# Crystals of four elements: effective electron mass, effective hole mass and mean nearest-neighbour distance

The table below gives the effective electron mass, effective hole mass and mean nearest-neighbour distance of 18 crystals of four elements, calculated with PBEsol in VASP.

| crystal | electron mass (mₑ) | hole mass (mₑ) | mean nearest-neighbour distance (Å) |
|---|---|---|---|
| CuSeCN (R3m) | 0.477 | 0.472 | 1.51 |
| LuScP2O8 (I-4m2) | 2.890 | 2.742 | 1.66 |
| Hf2SiGeO8 (Pmmm) | 0.341 | 2.259 | 1.92 |
| Hf2GeSnO8 (Cmm2) | 0.417 | 1.791 | 1.98 |
| KAgGeO3 (C2/c) | 0.360 | 1.040 | 1.98 |
| CaZrGa2O6 (R32) | 0.814 | 1.196 | 1.99 |
| Sc2AgAuO4 (P-6m2) | 0.647 | 0.558 | 2.06 |
| Sr2ZrHfO6 (P4/m) | 0.503 | 1.218 | 2.18 |
| Sc2GaIn2N5 (Imm2) | 0.148 | 0.480 | 2.20 |
| AlGa2In3P6 (P31m) | 0.130 | 0.238 | 2.41 |
| LiSbSO (R3m) | 0.481 | 0.657 | 2.42 |
| Al3AuAs2Se2 (P-4m2) | 0.076 | 0.197 | 2.46 |
| Al3InAg4Se8 (C2) | 0.095 | 0.272 | 2.47 |
| Zn2Cd4Se5S (P3m1) | 0.071 | 0.225 | 2.51 |
| AlGaCu2Te4 (Pc) | 0.071 | 0.169 | 2.57 |
| Al5GaSb5As (Pm) | 0.068 | 0.139 | 2.60 |
| BaCaMg4Bi4 (P2/m) | 0.045 | 0.093 | 3.01 |
| Cs4SnPb3I12 (Im-3m) | 0.132 | 0.088 | 3.37 |

The effective hole mass and the mean nearest-neighbour distance tend to move in opposite directions: crystals with a larger effective hole mass mostly show a smaller mean nearest-neighbour distance. For Sr2ZrHfO6 and CuSeCN the tendency is reversed. The effective hole mass is 1.218 mₑ for Sr2ZrHfO6 and 0.472 mₑ for CuSeCN, while the mean nearest-neighbour distance is 2.18 Å and 1.51 Å, so that the mean nearest-neighbour distance of Sr2ZrHfO6 is larger despite its larger effective hole mass. At 3.37 Å, the mean nearest-neighbour distance of Cs4SnPb3I12 is the largest in the table. That of CuSeCN, at 1.51 Å, is the smallest.